**Crystals that contain zirconium and their formation energy and volume per atom**

Below you will find 18 crystals that contain zirconium. Their formation energy and volume per atom were computed with LDA in GPAW. The mean atomic mass does not come out of the calculations but follows from the chemical formula.

\begin{tabular}{lrrrr}
\hline
crystal & structure & formation energy (eV/atom) & volume per atom (Å³) & mean atomic mass (u) \\
\hline
ZrB2 & P6/mmm & -1.102 & 9.834 & 38 \\
ZrHfTi2N4 & P2/m & -2.121 & 10.299 & 53 \\
ZrO2 & P4\_2/nmc & -3.872 & 10.677 & 41 \\
ZrNbN2 & P4/mmm & -1.806 & 10.827 & 53 \\
ZrHfGe2O8 & I-4m2 & -2.911 & 11.420 & 45 \\
ZrHfC2 & I4\_1/amd & -0.986 & 12.212 & 73 \\
ZrNbMoC2 & R3m & -0.580 & 12.653 & 61 \\
ZrNbN2 & P3m1 & -1.322 & 13.467 & 53 \\
ZrTiSi3Ge & C2 & -0.601 & 15.149 & 49 \\
Zr2Si4Ge3C3 & P3m1 & 0.112 & 15.784 & 46 \\
Zr4CdSnC2 & P-6m2 & -0.771 & 17.186 & 78 \\
ZrSiSe & P4/nmm & -1.211 & 17.559 & 66 \\
ZrHfAs4 & Pmn2\_1 & -0.896 & 18.046 & 95 \\
Zr3Ti3Hg2 & R32 & -0.249 & 18.361 & 102 \\
ZrS3 & P2\_1/m & -1.440 & 19.465 & 47 \\
ZrHf & WC type & -0.001 & 21.295 & 135 \\
Zr5Te2Se2 & C2/m & -1.112 & 22.010 & 97 \\
ZrCl & zinc blende & -0.492 & 22.269 & 63 \\
\hline
\end{tabular}

On the whole, a larger volume per atom goes with a higher mean atomic mass in this table. Expect some exceptions. An example that breaks the pattern: ZrS3 (volume per atom 19.465 Å³, mean atomic mass 47 u) and ZrHfC2 (volume per atom 12.212 Å³, mean atomic mass 73 u). Although the volume per atom of ZrS3 is larger, its mean atomic mass is lower. ZrCl comes out on top in volume per atom, at 22.269 Å³, while ZrB2 sits at the bottom with 9.834 Å³. The 3 crystals that contain nitrogen have a mean volume per atom of 11.531 Å³. For the others the mean is 16.261 Å³. Keep in mind that LDA usually underestimates volumes a little, so its densities are slightly too high.